The table lists the density of states near the Fermi level and distance to the site's neighbours of 12 point defects in crystals that contain platinum, calculated with r2SCAN in GPAW.

\begin{tabular}{lrrrr}
\hline
crystal & crystal structure & defect & DOS within 0.4 eV of the Fermi level (states/eV per atom) & mean distance to neighbours (Å) \\
\hline
Pd2Pt2GeSn & Pmmm & 25\% In & 0.37 & 2.9170 \\
PtSi & Pnma & 25\% Ga & 0.21 & 2.6475 \\
AlPtMo6 & Pm-3 & Cu-doped, cell of 32 atoms & 0.65 & 2.7542 \\
PtAs & NiAs type & 25\% Ge & 0.43 & 2.5956 \\
Hg4Pt & Im-3m & 25\% Mg & 0.19 & 2.6317 \\
PtBiSb & R3 & 25\% In & 0.41 & 2.8107 \\
BaPtSi3 & I4mm & La-doped, cell of 25 atoms & 0.31 & 3.3412 \\
AgPt3 & Cu3Au type & 16.7\% Ga & 0.53 & 2.8055 \\
PtBi2 & P31m & 16.7\% Pb & 0.39 & 2.7938 \\
Ni3PtSi4 & Pm & 16.7\% Au & 0.29 & 2.6635 \\
Pt3Rh & Cu3Au type & 16.7\% Pd & 1.56 & 2.7668 \\
Mn2Ni5Pt & P4/mmm & 20\% Cu & 0.59 & 2.5482 \\
\hline
\end{tabular}

Of all entries, La-doped BaPtSi3 has the largest distance to the site's neighbours (3.3412 Å) and Mn2Ni5Pt with 20% Cu the smallest distance to the site's neighbours (2.5482 Å). There is no clear link between distance to the site's neighbours and density of states near the Fermi level here.